**Table of outward shift of the neighbours and maximum shift of a host atom for point defects in crystals that contain nickel**

The following table gathers 6 point defects in crystals that contain nickel, together with their outward shift of the neighbours and maximum shift of a host atom as calculated at the CHGNet 0.3.0 level in the chgnet package.

| crystal | crystal structure | defect | mean outward shift of neighbours (Å) | max. shift of a host atom (Å) |
|---|---|---|---|---|
| Ti2MnNiO6 | R3 | Mn vacancy, cell of 39 atoms | 0.094 | 0.1 |
| NiCu | R-3m | Ni-on-Cu antisite, cell of 32 atoms | -0.008 | 0.0 |
| KNiF3 | cubic perovskite | Ni vacancy, cell of 39 atoms | 0.214 | 0.2 |
| MnNiF4 | Cmmm | F vacancy (next to 1 Mn and 2 Ni), cell of 23 atoms | 0.159 | 0.3 |
| Mn3Ni2Si | Fd-3m | Si-on-Ni antisite, cell of 24 atoms | 0.005 | 0.1 |
| NiWO4 | P2/c | Ni vacancy, cell of 23 atoms | 0.103 | 0.1 |

- As for the outward shift of the neighbours, the two ends of the range are marked by the Ni vacancy in KNiF3 with 0.214 Å and by the Ni-on-Cu antisite in NiCu with -0.008 Å.
- On the whole, the maximum shift of a host atom rises along with the outward shift of the neighbours: where the outward shift of the neighbours is larger, the maximum shift of a host atom is usually larger too.
- Contrary to this tendency, the Ni vacancy in KNiF3 has a larger outward shift of the neighbours than the F vacancy in MnNiF4 (0.214 Å against 0.159 Å), while its maximum shift of a host atom is smaller (0.2 Å against 0.3 Å).